## Calculated effective electron mass, volume per atom and minimum direct gap of crystals of space group Amm2

This table summarises the effective electron mass, volume per atom and minimum direct gap of 10 crystals of space group Amm2. Each value comes from an r2SCAN calculation run in VASP 6.6.1.

| crystal | electron mass (mₑ) | volume per atom (Å³) | minimum direct gap (eV) |
|---|---|---|---|
| WMoO6 | 0.5 | 14.084 | 1.86 |
| AlGaIn6Te8 | 0.2 | 33.008 | 0.42 |
| Li8GeSnO8 | 0.6 | 9.962 | 3.94 |
| NaLiMg2F6 | 0.6 | 10.243 | 8.18 |
| Sr2NbBiO6 | 0.8 | 23.093 | 3.81 |
| CrMoO6 | 1.0 | 14.164 | 2.15 |
| B8SbAsP6 | 0.3 | 12.576 | 1.35 |
| GaIn3P4 | 0.1 | 24.312 | 0.97 |
| Ca8Bi3PO2 | 0.3 | 25.553 | 1.60 |
| ZrHfGe2O8 | 0.3 | 10.674 | 1.67 |

Sorting the table by minimum direct gap shows the volume per atom generally decreasing, with some exceptions. Sr2NbBiO6 and B8SbAsP6 go against this tendency. Sr2NbBiO6 has the larger minimum direct gap (3.81 eV against 1.35 eV), yet its volume per atom is larger (23.093 Å³ against 12.576 Å³). A second departure from the trend is found for CrMoO6 and ZrHfGe2O8. Although the minimum direct gap of CrMoO6 is larger (2.15 eV compared with 1.67 eV), its volume per atom is larger, at 14.164 Å³ against 10.674 Å³ for ZrHfGe2O8.